Crystals that contain selenium: effective electron mass and effective hole mass

Calculations with revTPSS in VASP gave the effective electron mass and effective hole mass of 7 crystals that contain selenium, which are collected in the table. Before these calculations, the structures were relaxed with PBE+D3(BJ), which is not the method used here.

| crystal | electron mass (mₑ) | hole mass (mₑ) |
|---|---|---|
| GaInSe2 (R3m) | 0.09 | 0.151 |
| Ga3In3Te2Se4 (Cm) | 0.09 | 0.166 |
| Ga3InSe4 (P3m1) | 0.10 | 0.195 |
| Bi4TeSeS4 (Cm) | 0.19 | 0.240 |
| Bi4TeSe2S3 (Cm) | 0.18 | 0.258 |
| Ga3InSe2S2 (P3m1) | 0.15 | 0.314 |
| SnSeS (P3m1) | 0.31 | 0.699 |

For the 4 entries that contain indium, the mean effective electron mass comes to 0.11 mₑ. The rest of the table averages 0.23 mₑ. A larger effective hole mass mostly goes together with a larger effective electron mass in this table. Compared with Bi4TeSeS4, Ga3InSe2S2 has a larger effective hole mass, 0.314 mₑ against 0.240 mₑ. Its effective electron mass, however, is smaller: 0.15 mₑ against 0.19 mₑ.